Calculated density and mean nearest-neighbour distance of crystals of two elements

The table lists the density and mean nearest-neighbour distance of 11 crystals of two elements, as calculated with PBEsol in SIESTA. The mean atomic mass follows from the chemical formula alone and is not a result of the calculations.

| crystal | density (g/cm³) | mean atomic mass (u) | mean nearest-neighbour distance (Å) |
|---|---|---|---|
| V2W3 (C2/m) | 14.7 | 130.7 | 2.61 |
| ZrTe (rock salt) | 7.3 | 109.4 | 2.91 |
| Ca3La (Cu3Au type) | 2.8 | 64.8 | 3.80 |
| Al2Ru (P4/mmm) | 5.1 | 51.7 | 2.54 |
| SnO2 (P3_221) | 5.4 | 50.2 | 1.99 |
| Al5In (C2/m) | 3.9 | 41.6 | 2.86 |
| Zn2Al5 (C2/m) | 4.1 | 38.0 | 2.76 |
| VN (P-62m) | 5.9 | 32.5 | 1.92 |
| YB6 (Pm-3m) | 3.7 | 22.0 | 1.82 |
| Na2O (Pn-3m) | 1.7 | 20.7 | 2.16 |
| SiC (P6_3mc) | 3.2 | 20.0 | 1.89 |

As a general tendency, the mean nearest-neighbour distance is larger where the mean atomic mass is higher. One exception concerns V2W3 and Ca3La. The mean atomic mass is higher for V2W3 (130.7 u) than for Ca3La (64.8 u), while the mean nearest-neighbour distance of V2W3, at 2.61 Å, is smaller than that of Ca3La, at 3.80 Å. Of all crystals listed, Ca3La has the largest mean nearest-neighbour distance (3.80 Å), while YB6 has the smallest (1.82 Å).